## Table of point defects in crystals that contain bismuth with density of states near the Fermi level and change in volume per atom

For 9 point defects in crystals that contain bismuth I ran PBE calculations in VASP 6.6.1. The table gives the resulting density of states near the Fermi level and change in volume per atom.

| crystal | crystal structure | defect | DOS within 0.4 eV of the Fermi level (states/eV per atom) | change in volume (%) |
|---|---|---|---|---|
| GaInBi2 | R-3m | Zn-doped, cell of 28 atoms | 0.58 | -1.5 |
| PtBi2 | Pa-3 | 25% Zn | 0.51 | 1.9 |
| Bi | R-3m | 12.5% Pb | 0.43 | -2.9 |
| Cu2SnBi | P-6m2 | Cd-doped, cell of 32 atoms | 0.41 | -0.4 |
| NaBi | P4/mmm | 6.25% Ge | 0.38 | -0.5 |
| Cu3Sn2Bi | P-3m1 | Ag-doped, cell of 36 atoms | 0.36 | -1.5 |
| GaBi | zinc blende | 12.5% Se | 0.20 | -1.6 |
| LuYBiAs | R3m | 14.3% S | 0.20 | -2.4 |
| AlGa3Bi2As2 | Pm | 8.33% Si | 0.16 | 0.3 |

The density of states near the Fermi level does not track the change in volume per atom here, as far as I can see.